Calculated defect formation energy and outward shift of the neighbours for 16 point defects in crystals that contain tellurium are given in the table. The calculations used rev-vdW-DF2 as implemented in VASP 6.6.1.

| crystal | crystal structure | defect | defect formation energy (eV) | mean outward shift of neighbours (Å) |
|---|---|---|---|---|
| ScGe2SbTe5 | P3m1 | Ge-on-Te antisite (next to 6 Ge), cell of 36 atoms | 1.615 | -0.24 |
| W3MoTe4S4 | P3m1 | Te vacancy (site 2 of 4), cell of 35 atoms | 1.702 | -0.19 |
| Mo4TeSe5S2 | P3m1 | Mo-on-Se antisite (site 3 of 5), cell of 36 atoms | 4.480 | -0.13 |
| Mo2Te3Se | P3m1 | Mo vacancy (next to 6 Te), cell of 23 atoms | 2.928 | -0.09 |
| Ge2Sb2Te5 | P-3m1 | Sb-on-Te antisite (next to 6 Ge), cell of 36 atoms | 0.680 | -0.08 |
| WMoTe2Se2 | P3m1 | Te vacancy (next to 3 Mo), cell of 23 atoms | 2.470 | -0.06 |
| Mo2TeS3 | P3m1 | Mo-on-S antisite (site 1 of 6), cell of 36 atoms | 5.367 | -0.06 |
| PbBi2Te4 | R-3m | Bi vacancy, cell of 27 atoms | 2.462 | -0.04 |
| GeSb2Te2Se2 | R3m | Sb vacancy (next to 3 Se and 3 Te), cell of 27 atoms | 1.353 | -0.03 |
| W3MoTe4Se4 | P3m1 | Te vacancy (site 4 of 4), cell of 35 atoms | 2.432 | -0.02 |
| WTeSe | P6_3mc | W vacancy, cell of 23 atoms | 2.990 | 0.00 |
| PdPtTe2 | R3m | Pd-on-Pt antisite, cell of 28 atoms | 0.043 | 0.00 |
| W2Te3Se | P3m1 | W vacancy (next to 3 Se and 3 Te), cell of 23 atoms | 2.969 | 0.00 |
| TaMoTe4 | P-6m2 | Ta-on-Mo antisite, cell of 24 atoms | -0.215 | 0.03 |
| WMoTe2S2 | P-6m2 | S-on-W antisite, cell of 24 atoms | 4.392 | 0.07 |
| WMoTe4 | P-6m2 | Te-on-Mo antisite, cell of 24 atoms | 3.269 | 0.27 |

Comparing the defect formation energy with the outward shift of the neighbours across the table, no consistent relation emerges.